### Transverse speed of sound, elastic constant C44, Fermi velocity and minimum optical phonon frequency across crystals of space group P-3m1 that contain tin

For 8 crystals of space group P-3m1 that contain tin we have calculated the transverse speed of sound, elastic constant C44, Fermi velocity and minimum optical phonon frequency with r2SCAN, using the unnamed code, and the results are collected in the following table.

| crystal | transverse speed of sound (km/s) | C44 (GPa) | mean Fermi velocity (×10⁵ m/s) | min. optical phonon at Γ (cm⁻¹) |
|---|---|---|---|---|
| NiPdSn2 | 2.188 | 73.36 | 7.8 | 131.69 |
| CuPdSn2 | 2.000 | 61.58 | 10.7 | 116.37 |
| PdPtSn2 | 1.889 | 61.54 | 9.2 | 89.98 |
| NiAgSn2 | 2.094 | 48.33 | 8.2 | 96.30 |
| ZnNiSn2 | 2.244 | 44.23 | 9.2 | 116.85 |
| AgPdSn2 | 1.602 | 43.07 | 10.2 | 84.76 |
| CuAuSn2 | 1.791 | 41.96 | 11.8 | 80.71 |
| AgAuSn2 | 1.465 | 25.72 | 10.5 | 62.71 |

- In most cases, a crystal with a higher elastic constant C44 also has a higher minimum optical phonon frequency, though this should be read as a tendency rather than a strict rule.
- Looking closely, PdPtSn2 and ZnNiSn2 do not fit the pattern. The elastic constant C44 is 61.54 GPa for PdPtSn2 and 44.23 GPa for ZnNiSn2, while the minimum optical phonon frequency is 89.98 cm⁻¹ for PdPtSn2 and 116.85 cm⁻¹ for ZnNiSn2, so the minimum optical phonon frequency of PdPtSn2 is lower.
- For the 4 crystals that contain palladium, the mean elastic constant C44 is 59.89 GPa, and for all the others it is 40.06 GPa.